For 10 crystals that contain arsenic, the heat capacity at 300 K, Young's modulus and entropy at 298 K were calculated with LDA in Quantum ESPRESSO 7.5. The values are given below.

| crystal | isobaric heat capacity at 300 K (J/(K·mol of atoms)) | Young's modulus (GPa) | entropy at 298 K (J/(K·mol of atoms)) |
|---|---|---|---|
| InAs (zinc blende) | 24 | 70.79 | 39 |
| In2AsP (P-4m2) | 23 | 77.59 | 35 |
| GaInAs2 (P-4m2) | 24 | 86.07 | 36 |
| AlInAs2 (P-4m2) | 23 | 87.15 | 33 |
| AlAs (zinc blende) | 22 | 104.59 | 27 |
| Al2AsP (P-4m2) | 21 | 112.68 | 24 |
| GaAs (zinc blende) | 23 | 113.92 | 32 |
| LaSc3As4 (Pm-3m) | 24 | 129.57 | 33 |
| ScAs (rock salt) | 23 | 151.78 | 29 |
| BAs (zinc blende) | 17 | 305.88 | 16 |

Where the entropy at 298 K is higher, the Young's modulus is mostly lower. LaSc3As4 and AlAs run against this. LaSc3As4 has the higher entropy at 298 K (33 J/(K·mol of atoms) against 27 J/(K·mol of atoms)), but its Young's modulus, 129.57 GPa, is higher than the 104.59 GPa of AlAs. A further exception is found for ScAs and Al2AsP: ScAs has the higher entropy at 298 K (29 J/(K·mol of atoms) against 24 J/(K·mol of atoms)), yet its Young's modulus is higher than that of Al2AsP (151.78 GPa against 112.68 GPa). BAs has the highest Young's modulus (305.88 GPa) and InAs the lowest Young's modulus (70.79 GPa).